**Minimum optical phonon frequency, maximum zone-centre phonon frequency without LO shift and density in a set of crystals of space group P6/mmm**

Below are the minimum optical phonon frequency, maximum zone-centre phonon frequency without LO shift and density of 10 crystals of space group P6/mmm. All values were calculated with PBEsol in Quantum ESPRESSO.

```
crystal   min. optical phonon at Γ (cm⁻¹)  max. phonon at Γ, no LO shift (cm⁻¹)  density (g/cm³)
YPt6B2                               75.6                                 655.3             14.7
SrPt6B2                              84.8                                 650.8             14.4
LaIr3Si2                             68.6                                 434.4             12.9
LaCu5                                28.6                                 254.4              8.4
CaCu5                               103.6                                 274.5              6.9
SrZn5                                93.7                                 223.3              6.5
CaZn5                                79.9                                 243.4              6.1
Y2O3                                134.4                                 645.3              4.1
ScB2                                427.7                                 768.3              3.7
MgB2                                342.6                                 694.1              2.7
```

The highest density belongs to YPt6B2, at 14.7 g/cm³, while MgB2 has the lowest, at 2.7 g/cm³. The minimum optical phonon frequency and the density tend to move in opposite directions: a higher minimum optical phonon frequency usually goes with a lower density. YPt6B2 and LaCu5 break the pattern. The minimum optical phonon frequency is 75.6 cm⁻¹ for YPt6B2 and 28.6 cm⁻¹ for LaCu5, yet the density of YPt6B2, 14.7 g/cm³, is higher than the 8.4 g/cm³ of LaCu5. CaCu5 and CaZn5 form another exception: CaCu5 has the higher minimum optical phonon frequency (103.6 cm⁻¹ against 79.9 cm⁻¹), but its density of 6.9 g/cm³ is higher than the 6.1 g/cm³ of CaZn5.